# Calculated longitudinal speed of sound, Young's modulus and band gap of crystals that contain scandium

I calculated the longitudinal speed of sound, Young's modulus and band gap of 13 crystals that contain scandium with optB86b-vdW, using VASP, and collect the results in the table below. The mean atomic mass is given for reference and comes from the chemical formula, not from any calculation.

| crystal | mean atomic mass (u) | longitudinal speed of sound (km/s) | Young's modulus (GPa) | band gap (eV) |
|---|---|---|---|---|
| ScAl3N4 (P-43m) | 22.7 | 9.38 | 211.6 | 3.259 |
| ScAlN2 (P-4m2) | 25.0 | 8.56 | 157.2 | 2.141 |
| Sc2AlN3 (P-3m1) | 26.5 | 10.04 | 377.0 | 0.379 |
| Sc3AlN4 (P-43m) | 27.2 | 8.08 | 132.4 | 2.482 |
| ScN (zinc blende) | 29.5 | 7.76 | 118.5 | 2.390 |
| ScN (rock salt) | 29.5 | 9.96 | 390.9 | 0.000 |
| ScAl3 (Cu3Au type) | 31.5 | 7.71 | 165.8 | 0.000 |
| ScSi3 (Cu3Au type) | 32.3 | 6.65 | 112.6 | 0.000 |
| Sc2InN3 (P-3m1) | 41.1 | 7.89 | 303.9 | 1.026 |
| Sc4Al3Ru (Im-3m) | 45.2 | 6.48 | 142.2 | 0.000 |
| ScGa3 (Cu3Au type) | 63.5 | 4.57 | 100.7 | 0.000 |
| ScIn3 (Cu3Au type) | 97.4 | 3.62 | 64.2 | 0.000 |
| ScIr3 (Cu3Au type) | 155.4 | 4.99 | 320.0 | 0.000 |

The Young's modulus and the longitudinal speed of sound broadly go together in this table. A higher Young's modulus usually comes with a higher longitudinal speed of sound. An exception is ScIr3: its Young's modulus of 320.0 GPa is higher than that of Sc3AlN4 (132.4 GPa), but its longitudinal speed of sound is lower, 4.99 km/s compared with 8.08 km/s.

The Young's modulus decreases steadily along the series ScAl3 165.8 GPa, ScGa3 100.7 GPa, ScIn3 64.2 GPa, in which a single element moves down its group. The Young's modulus ranges from 64.2 GPa for ScIn3 to 390.9 GPa for ScN (rock salt).